**Crystals that contain tungsten and their densities**

The densities of 12 crystals that contain tungsten follow. They were calculated with UPET, using PET-OMAD-S. Mean atomic mass comes from the chemical formula alone, not from the calculations.

| crystal | density (g/cm³) | mean atomic mass (u) |
|---|---|---|
| WTeO6 (P2_1/c) | 6.68 | 50.93 |
| WMo (R-3m) | 14.56 | 139.90 |
| WSiGe (C2/m) | 11.13 | 94.85 |
| WSe3 (C2/m) | 7.86 | 105.19 |
| ReWP2 (Pmm2) | 12.73 | 108.00 |
| Hf2WMo3N6 (P3m1) | 12.15 | 76.06 |
| TaWMo (Amm2) | 15.81 | 153.58 |
| W3Mo (Immm) | 17.22 | 161.87 |
| WPN3 (Amm2) | 6.40 | 51.37 |
| HfWN2 (P-3m1) | 15.08 | 97.59 |
| ZrTaW (Imma) | 13.62 | 152.00 |
| WO3 (Im-3) | 6.99 | 57.96 |

The mean atomic mass and the density tend to rise together. A higher mean atomic mass usually comes with a higher density. Not every pair fits. For WSe3 the mean atomic mass is 105.19 u and the density is 7.86 g/cm³. For Hf2WMo3N6 they are 76.06 u and 12.15 g/cm³. The density of WSe3 is lower, although its mean atomic mass is higher.

WSe3 is less dense than Hf2WMo3N6 because its atoms take up more room. The volumes per atom are 22.2 Å³ and 10.4 Å³. This more than offsets the heavier atoms of WSe3. The density ranges from 6.40 g/cm³ for WPN3 to 17.22 g/cm³ for W3Mo.